## Density, lattice parameter a and Fermi velocity of crystals of the WC type

In this experiment 10 crystals of the WC type were calculated with r2SCAN in GPAW 26.7.0, and their density, lattice parameter a and Fermi velocity are set out below.

| crystal | density (g/cm³) | a (Å) | mean Fermi velocity (×10⁵ m/s) |
|---|---|---|---|
| TiS | 4.47 | 3.267 | 2.51 |
| GaP | 4.75 | 3.624 | 11.52 |
| YTe | 6.08 | 4.115 | 2.76 |
| SnC | 7.53 | 3.314 | 8.11 |
| InCu | 8.42 | 3.145 | 10.49 |
| MnFe | 9.02 | 2.456 | 3.55 |
| RuMo | 11.23 | 2.755 | 5.26 |
| TaCo | 13.58 | 2.852 | 3.23 |
| CuPt | 15.62 | 2.713 | 8.10 |
| CuIr | 16.03 | 2.665 | 3.11 |

The density and the lattice parameter a broadly run against each other: crystals whose density is higher mostly have a smaller lattice parameter a. YTe and TiS do not fit the pattern. With 6.08 g/cm³, YTe has a higher density than TiS with 4.47 g/cm³, yet the lattice parameter a of YTe (4.115 Å) is larger than that of TiS (3.267 Å). The lattice parameter a ranges from 2.456 Å for MnFe to 4.115 Å for YTe.